# A comparison of density, mean nearest-neighbour distance and band gap across crystals of space group Imm2

This table summarises the density, mean nearest-neighbour distance and band gap of 8 crystals of space group Imm2. The values are not measured but were calculated with vdW-DF in SIESTA. The mean atomic mass given in the table is not a result of the calculations but follows directly from the formula.

| crystal | mean atomic mass (u) | density (g/cm³) | mean nearest-neighbour distance (Å) | band gap (eV) |
|---|---|---|---|---|
| NbVN2 | 43 | 7.0 | 2.1658 | 0.0 |
| TiVO4 | 27 | 3.8 | 1.9125 | 0.0 |
| Cd5TeSeS3 | 86 | 4.8 | 2.6511 | 0.4 |
| SiC3 | 16 | 3.1 | 1.6523 | 1.1 |
| Na2LiAg2F5 | 36 | 4.2 | 2.3272 | 1.1 |
| NaLi2Ag2F5 | 35 | 4.3 | 2.2443 | 1.2 |
| ScAl2InO6 | 31 | 5.0 | 1.9625 | 2.2 |
| BaTiSnPbO6 | 61 | 6.3 | 2.0913 | 2.4 |

At the extremes of the table are NbVN2, whose density of 7.0 g/cm³ is the highest density listed, and SiC3, whose density of 3.1 g/cm³ is the lowest density. The density and the mean atomic mass rise together in most cases, though not in every pair of crystals. One departure concerns NbVN2 and Cd5TeSeS3. With a density of 7.0 g/cm³, NbVN2 exceeds Cd5TeSeS3 (4.8 g/cm³), while its mean atomic mass, at 43 u, is lower than that of Cd5TeSeS3, at 86 u. It may appear surprising that Cd5TeSeS3 is less dense than NbVN2 while having heavier atoms. The explanation lies in the volume per atom, which is 29.68 Å³ for Cd5TeSeS3 and 10.22 Å³ for NbVN2. As density is mass over volume per atom, this difference fully accounts for the result. Another such case is that of ScAl2InO6 and Na2LiAg2F5. The density of ScAl2InO6, 5.0 g/cm³, is higher than that of Na2LiAg2F5, 4.2 g/cm³, whereas the mean atomic mass of ScAl2InO6 (31 u) is lower than that of Na2LiAg2F5 (36 u). Although the atoms of Na2LiAg2F5 are heavier, it is the less dense of the two, because they occupy more room: 14.25 Å³ per atom against 10.35 Å³ for ScAl2InO6. Since density is the mean atomic mass divided by the volume per atom, this accounts for the difference entirely.